### Films with (001) faces: work function and density of states near the Fermi level

For 8 films with (001) faces, the table gives the work function and density of states near the Fermi level obtained from revPBE calculations in PySCF 2.15.1. The crystal structures had been relaxed with PBEsol before these calculations.

```
crystal        crystal structure                     film  work function (eV)  DOS within 0.2 eV of the Fermi level (states/eV per atom)
Hf2Ta3C5(001)                  –  11 Å, Hf at the surface               3.136                                                       0.31
TaC(001)               rock salt                    4.4 Å               3.175                                                       0.35
ScN(001)               rock salt                   11.2 Å               3.366                                                       0.01
LaAs(001)              rock salt                   15.3 Å               3.487                                                       0.07
Al4Cu(001)                  Immm                    7.0 Å               3.926                                                       0.43
TaSi2(001)                I4/mmm                    8.2 Å               4.202                                                       0.38
Ta(001)                    Pm-3n                    3.3 Å               4.212                                                       1.87
W2MoSi6(001)                Fmmm                    6.8 Å               4.377                                                       0.69
```

- Of all entries, Ta(001) shows the highest density of states near the Fermi level and ScN(001) the lowest, with 1.87 states/eV per atom and 0.01 states/eV per atom respectively.
- In general, a higher density of states near the Fermi level goes with a larger work function in this table.
- With a density of states near the Fermi level of 0.31 states/eV per atom, Hf2Ta3C5(001) exceeds ScN(001) (0.01 states/eV per atom) in this respect, yet the work function of Hf2Ta3C5(001), 3.136 eV, is smaller than that of ScN(001), 3.366 eV.
- Likewise, TaC(001) has a higher density of states near the Fermi level than LaAs(001) (0.35 states/eV per atom and 0.07 states/eV per atom, respectively), but the work function of TaC(001) is smaller, at 3.175 eV against 3.487 eV.